### Table of volume per atom, density and lattice parameter c for crystals of space group P-42m that contain phosphorus

The table lists the volume per atom, density and lattice parameter c of 16 crystals of space group P-42m that contain phosphorus, calculated with PET-MAD-S 1.6 in UPET. The column of mean atomic mass is obtained directly from the composition.

| crystal | volume per atom (Å³) | mean atomic mass (u) | density (g/cm³) | c (Å) |
|---|---|---|---|---|
| BaNaGa2InP4 | 26.7 | 60 | 3.72 | 6.5746 |
| Y4P2Se2S | 31.1 | 68 | 3.60 | 6.5309 |
| Y4P2SeS2 | 30.3 | 62 | 3.41 | 6.4855 |
| In4Sb2AsP | 30.8 | 101 | 5.45 | 6.3305 |
| In4SbAs2P | 29.2 | 95 | 5.41 | 6.1431 |
| In4SbAsP2 | 28.5 | 90 | 5.22 | 6.1282 |
| BaNaGaIn2P4 | 27.7 | 65 | 3.88 | 5.9761 |
| Al4Sb2AsP | 25.4 | 57 | 3.73 | 5.9245 |
| Ga4Sb2AsP | 25.0 | 79 | 5.21 | 5.8863 |
| Mg2ZnAs2P4 | 21.3 | 43 | 3.36 | 5.8187 |
| In4As2PN | 24.0 | 82 | 5.66 | 5.7897 |
| MgZn2As2P4 | 20.6 | 48 | 3.84 | 5.7016 |
| In4AsP2N | 23.4 | 76 | 5.42 | 5.6967 |
| AlGa2InP4 | 21.6 | 51 | 3.89 | 5.5791 |
| In4AsPN2 | 20.7 | 74 | 5.94 | 5.5374 |
| B4Sb2AsP | 15.2 | 49 | 5.37 | 4.9899 |

The table shows a broad positive relation between volume per atom and lattice parameter c: a larger volume per atom usually accompanies a larger lattice parameter c. The trend does not hold for In4Sb2AsP relative to BaNaGa2InP4: volume per atom 30.8 Å³ against 26.7 Å³, lattice parameter c 6.3305 Å against 6.5746 Å. The crystal with the larger volume per atom thus has the smaller lattice parameter c.

Comparison of In4AsP2N with Mg2ZnAs2P4 gives a further exception. For volume per atom, In4AsP2N gives 23.4 Å³ and Mg2ZnAs2P4 gives 21.3 Å³, so In4AsP2N has the larger volume per atom. For lattice parameter c, In4AsP2N gives 5.6967 Å and Mg2ZnAs2P4 gives 5.8187 Å, so the lattice parameter c of In4AsP2N is smaller. For the 11 members that contain arsenic, the mean lattice parameter c is 5.8133 Å. For all other members it is 6.2292 Å.